## Crystals of space group Cmc2_1 and their calculated static permittivity, formation energy and band gap

The table below lists the static permittivity, formation energy and band gap of 14 crystals of space group Cmc2_1, calculated with r2SCAN in the unnamed plane-wave code. The mean atomic mass was obtained from the formula and not from the calculations.

```
crystal,static relative permittivity,mean atomic mass (u),formation energy (eV/atom),band gap (eV)
LaTaO4,47.0,63.98,-3.517,3.885
YTaO4,29.8,55.64,-3.480,4.118
LuTaO4,25.7,69.99,-3.421,4.041
BaZnF4,12.1,46.45,-3.408,5.438
MgZrTiO5,20.6,30.42,-3.374,3.739
ScTaO4,23.6,48.32,-3.340,4.153
Ti2N2O,11.3,27.95,-2.041,2.444
Si2N2O,5.9,20.04,-1.830,5.611
Sc2GaN3,21.2,33.61,-1.483,1.417
Ge2N2O,7.1,37.85,-0.655,3.394
Cu2SiS3,9.6,41.89,-0.568,1.538
ZnCd2Te3,10.4,112.17,-0.561,1.370
Ga2BP3,11.0,40.53,-0.410,1.422
B3Sb2P,11.0,51.15,0.096,1.113
```

Of all entries, LaTaO4 shows the highest static permittivity, 47.0, and Si2N2O the lowest, 5.9. The data indicate an inverse tendency: where the static permittivity is higher, the formation energy is mostly lower. One departure from the trend involves Ga2BP3 and Si2N2O: Ga2BP3 has the higher static permittivity of the two (11.0 versus 5.9) but the higher formation energy (-0.410 eV/atom versus -1.830 eV/atom). Those 4 crystals that contain tantalum show a mean static permittivity of 31.5, whereas the others show 12.0.